Each of the 11 crystals of space group I4_1md in the table has its longitudinal speed of sound, maximum zone-centre phonon frequency without LO shift and volume per atom listed, as calculated with MACE-MPA-0 in MACE 0.3.16.

| crystal | longitudinal speed of sound (km/s) | max. phonon at Γ, no LO shift (cm⁻¹) | volume per atom (Å³) |
|---|---|---|---|
| NbP | 7.2 | 279.9 | 15.543 |
| LaTiSi | 4.6 | 297.6 | 23.951 |
| LaMgSi | 4.9 | 344.3 | 25.408 |
| W2Si3Ge | 7.0 | 384.8 | 13.920 |
| TiMoN | 7.1 | 527.5 | 12.153 |
| TiRuO4 | 7.7 | 719.0 | 10.848 |
| HfVO4 | 6.7 | 760.9 | 11.604 |
| HfGeO4 | 6.3 | 797.8 | 11.218 |
| ScTaO4 | 6.8 | 800.9 | 12.213 |
| Ba2O3 | 3.8 | 832.5 | 19.552 |
| TiSiO4 | 10.2 | 859.2 | 9.312 |

Of all entries, TiSiO4 has the highest longitudinal speed of sound (10.2 km/s) and Ba2O3 the lowest longitudinal speed of sound (3.8 km/s). There is a tendency for the volume per atom to be smaller in crystals whose longitudinal speed of sound is higher. An exception appears with NbP (longitudinal speed of sound 7.2 km/s, volume per atom 15.543 Å³) and HfGeO4 (longitudinal speed of sound 6.3 km/s, volume per atom 11.218 Å³): the crystal with the higher longitudinal speed of sound, NbP, has the larger volume per atom.